### Crystals that contain silver: calculated Poisson's ratio, elastic constant C44 and volume per atom

The table below collects the Poisson's ratio, elastic constant C44 and volume per atom of 20 crystals that contain silver, all of which were calculated at the MACE-MPA-0 level with MACE 0.3.16.

```
crystal              Poisson's ratio  C44 (GPa)  volume per atom (Å³)
KNa2AgO2 (I4mm)                 0.40        1.1                 19.21
AlAgRhRu (F-43m)                0.36       60.5                 14.90
MnAgPtPb (F-43m)                0.45       17.0                 18.57
NaTa2AgO6 (R3)                  0.28       57.0                 12.38
GaCd2AgS4 (I-42m)               0.36       25.2                 24.28
InAgSb2 (P-6m2)                 0.42       12.9                 27.24
MgCdAg2 (Heusler)               0.38       42.9                 18.88
Ni3Ag3Sn2 (P-6m2)               0.36       33.0                 16.13
AlGaAg2S4 (I-42m)               0.35       24.7                 21.86
Ag4SO (P-43m)                   0.45        6.7                 22.55
AgRh3 (P4/mmm)                  0.31       77.9                 15.04
AgSe3 (Im-3m)                   0.31       17.2                 21.85
AgSiBO4 (I-4)                   0.32       42.1                 11.62
AlNiCuAg (P4mm)                 0.34       74.8                 13.57
Cd2AgAuSb2 (R3m)                0.43       11.2                 24.69
CoAg2Sn (F-43m)                 0.42       49.4                 16.88
AgSnTeSe (R3m)                  0.35       15.9                 26.10
ScAgSO (P3m1)                   0.40       11.1                 18.47
Co5CuAg6 (P3m1)                 0.34       28.1                 14.81
CsRbAgAsCl6 (F-43m)             0.35        8.0                 29.41
```

The largest volume per atom in the set belongs to CsRbAgAsCl6 (29.41 Å³), and the smallest to AgSiBO4 (11.62 Å³). In most of these crystals a higher elastic constant C44 is matched by a smaller volume per atom, although this holds as a tendency rather than a rule. One departure from the trend concerns GaCd2AgS4 and ScAgSO. Although the elastic constant C44 of GaCd2AgS4 is higher, at 25.2 GPa compared with 11.1 GPa, its volume per atom is larger, 24.28 Å³ against 18.47 Å³.